Crystals of space group Cm: band gap and mean nearest-neighbour distance

VASP calculations at the PBEsol level gave the band gap and mean nearest-neighbour distance of the 7 crystals of space group Cm listed here.

<table>
<tr><th>crystal</th><th>band gap (eV)</th><th>mean nearest-neighbour distance (Å)</th></tr>
<tr><td>GeSn4Pb7</td><td>0.000</td><td>2.85</td></tr>
<tr><td>Sc2Nb2AlGa3Sb4</td><td>0.000</td><td>2.81</td></tr>
<tr><td>Pt4TeSe7</td><td>0.000</td><td>2.53</td></tr>
<tr><td>LiCrSeS</td><td>0.776</td><td>2.46</td></tr>
<tr><td>Si7Sn</td><td>0.173</td><td>2.38</td></tr>
<tr><td>Zr5HfCN5</td><td>0.000</td><td>2.27</td></tr>
<tr><td>Hf3Nb4C3N4</td><td>0.000</td><td>2.20</td></tr>
</table>

GeSn4Pb7 has the largest mean nearest-neighbour distance in the table (2.85 Å), and Hf3Nb4C3N4 has the smallest (2.20 Å). Knowing the mean nearest-neighbour distance of a crystal in this table says little about its band gap.

Calculations of this kind do not show whether all of these crystals can be made, and some exist only on paper.